### Results for crystals that contain oxygen: volume per atom and maximum atomic spin moment

Using the unnamed code with HSE06, we obtained the volume per atom and maximum atomic spin moment of 6 crystals that contain oxygen, listed in the table below.

| crystal | volume per atom (Å³) | max. spin moment of an atom (μB) |
|---|---|---|
| GdBi2ClO4 (P4/mmm) | 17.01 | 6.90 |
| AmO2 (fluorite) | 12.94 | 4.97 |
| ErWO4 (Cmmm) | 12.85 | 2.96 |
| ScVB2O6 (R-3) | 9.48 | 1.59 |
| SrRuO3 (I4/mcm) | 11.95 | 1.13 |
| Ba2TiRuO6 (P4/mmm) | 12.61 | 1.11 |

At the top of the maximum atomic spin moment range stands GdBi2ClO4 with 6.90 μB. At the bottom stands Ba2TiRuO6 with 1.11 μB. In most pairs of crystals, the one with the larger maximum atomic spin moment also has the larger volume per atom. An exception appears between ScVB2O6 (maximum atomic spin moment 1.59 μB, volume per atom 9.48 Å³) and Ba2TiRuO6 (maximum atomic spin moment 1.11 μB, volume per atom 12.61 Å³). The maximum atomic spin moment is larger for ScVB2O6, but its volume per atom is smaller. Some of these crystals exist only on paper, and calculations like these cannot show which of them can be made.